# Calculated density of states near the Fermi level and Fermi velocity of crystals of space group Pmmm

Below, the density of states near the Fermi level and Fermi velocity are listed for 15 crystals of space group Pmmm. These values were obtained from calculations with revPBE in FLEUR. The calculations were done on structures that had previously been relaxed with PBEsol. The mean atomic mass in the table was not calculated but follows from the formula of each crystal.

```
crystal   DOS within 0.2 eV of the Fermi level (states/eV per atom)  mean Fermi velocity (×10⁵ m/s)  mean atomic mass (u)
NiPtRhRu                                                      1.729                             2.8                   114
MnFeCoPd                                                      1.544                             2.6                    69
CoNiPtRu                                                      1.526                             2.8                   103
NiPdPtRu                                                      1.509                             3.0                   115
MnFeNiPt                                                      1.113                             2.9                    91
MnNiPtRu                                                      1.078                             3.1                   102
FeCoPt2                                                       0.955                             3.2                   126
FeCoPd2                                                       0.933                             2.9                    82
FeCoAuPd                                                      0.821                             3.2                   105
FeCoNi2                                                       0.801                             3.1                    58
FeCoCuPd                                                      0.778                             3.1                    71
CoNiW2                                                        0.668                             3.9                   121
NbVSi2                                                        0.642                             4.9                    50
HfNbSi2                                                       0.540                             5.3                    82
AlCu2Au                                                       0.308                             9.5                    88
```

The Fermi velocity is highest for AlCu2Au (9.5 ×10⁵ m/s) and lowest for MnFeCoPd (2.6 ×10⁵ m/s). Where the density of states near the Fermi level is higher, the Fermi velocity is mostly lower. An exception is seen with FeCoPt2 and FeCoNi2: FeCoPt2 has the higher density of states near the Fermi level (0.955 states/eV per atom against 0.801 states/eV per atom), yet its Fermi velocity (3.2 ×10⁵ m/s) is higher than that of FeCoNi2 (3.1 ×10⁵ m/s). When one element is exchanged for heavier members of the same group, as in FeCoNi2 3.1 ×10⁵ m/s, FeCoPd2 2.9 ×10⁵ m/s, FeCoPt2 3.2 ×10⁵ m/s, the Fermi velocity does not rise or fall throughout.